### Calculated lattice parameters a of crystals of the Cu3Au type

Calculations with PBEsol+D4 in GPAW give the lattice parameters a of the 7 crystals of the Cu3Au type collected in the table. The mean atomic mass needs no calculation of this kind, since it follows from the formula alone.

| crystal | a (Å) | mean atomic mass (u) |
|---|---|---|
| Au3Pd | 4.0231 | 174 |
| AgPt3 | 3.9175 | 173 |
| Ag3Au | 4.0325 | 130 |
| CoPd3 | 3.7846 | 95 |
| Co3W | 3.5363 | 90 |
| TiCo3 | 3.5339 | 56 |
| Al3Cu | 3.8673 | 36 |

No crystal in the table exceeds Ag3Au in lattice parameter a, which reaches 4.0325 Å there, and none falls below TiCo3, at 3.5339 Å. As a rule, though not always, the crystals whose mean atomic mass is higher are also those whose lattice parameter a is larger. An exception is Co3W: its mean atomic mass is higher than that of Al3Cu (90 u against 36 u), yet its lattice parameter a is smaller (3.5363 Å against 3.8673 Å). Among the crystals listed, 3 contain cobalt. Their lattice parameter a averages 3.6183 Å, compared with 3.9601 Å for the others.